The workflow computed substitution energy, change in volume per atom and distance to the site's neighbours for 19 yttrium-doped crystals. It used r2SCAN as the method and the unnamed code as the program. The results are collected in the following table.

```
crystal	crystal structure	defect	substitution energy (eV)	change in volume (%)	mean distance to neighbours (Å)
MgZn2O3	I-4m2	Y-doped, −2.4% biaxial strain in the (001) plane, cell of 30 atoms	-0.18	2.8	2.13
Zr3HfC4	Cmmm	Y-doped, −2.4% biaxial strain in the (110) plane, cell of 32 atoms	2.31	0.8	2.39
WO3	P4/nmm	Y-doped, cell of 32 atoms	3.71	5.9	2.16
ThGa2	P6/mmm	Y-doped, cell of 24 atoms	-0.12	-0.7	3.22
LuH2	fluorite	Y-doped, cell of 24 atoms	-0.08	1.6	2.22
CuScO2	P6_3/mmc	Y-doped, cell of 32 atoms	0.36	2.5	2.23
VO2	P4_2/mnm	Y-doped, cell of 24 atoms	-1.58	5.8	2.20
La	hcp	Y-doped, +0.8% biaxial strain in the (0001) plane, cell of 36 atoms	0.06	-0.2	3.71
ScInCu	P6_3/mmc	Y-doped, cell of 36 atoms	-0.04	1.4	3.15
Sc4C3	I-43d	Y-doped, cell of 56 atoms	0.77	1.1	2.38
HfPt3	P6_3/mmc	Y-doped, cell of 32 atoms	0.24	0.8	2.87
SrC2	I4/mmm	Y-doped, cell of 24 atoms	-0.17	-4.8	2.75
ThSbTe	P4/nmm	Y-doped, cell of 24 atoms	-0.50	-0.7	3.27
Ba5Ga5Sn	P-6m2	Y-doped, cell of 33 atoms	0.31	-2.4	3.46
Sc9ZrIn2	P4/mmm	Y-doped, cell of 24 atoms	0.32	1.3	3.26
W	bcc	Y-doped, cell of 32 atoms	2.30	1.4	2.83
Hf2Ti5NbSi8	Pmm2	Y-doped, cell of 32 atoms	0.08	1.8	3.01
HfB2	P6/mmm	Y-doped, cell of 54 atoms	1.32	1.1	2.55
ScN	rock salt	Y-doped, cell of 54 atoms	1.02	1.1	2.33
```

The change in volume per atom ranges from −4.8 % for Y-doped SrC2 to 5.9 % for Y-doped WO3. Sorting by change in volume per atom gives a rough picture of the distance to the site's neighbours. Crystals with a larger change in volume per atom mostly have a smaller distance to the site's neighbours. Y-doped ScInCu and Y-doped Zr3HfC4 are an example of an exception. Although the change in volume per atom of Y-doped ScInCu is larger, at 1.4 % against 0.8 %, its distance to the site's neighbours is larger, at 3.15 Å against 2.39 Å. The comparison of Y-doped Sc9ZrIn2 with Y-doped SrC2 gives another exception. Y-doped Sc9ZrIn2 reaches the larger change in volume per atom of the two, with 1.3 % for Y-doped Sc9ZrIn2 and −4.8 % for Y-doped SrC2. For distance to the site's neighbours, the value of Y-doped Sc9ZrIn2 is larger, with 3.26 Å for Y-doped Sc9ZrIn2 and 2.75 Å for Y-doped SrC2. Consider the 4 crystals that contain oxygen. Their change in volume per atom averages 4.2 %. The remaining crystals average 0.2 %. The defects are neutral. Their energies refer to atoms exchanged with the pure elements.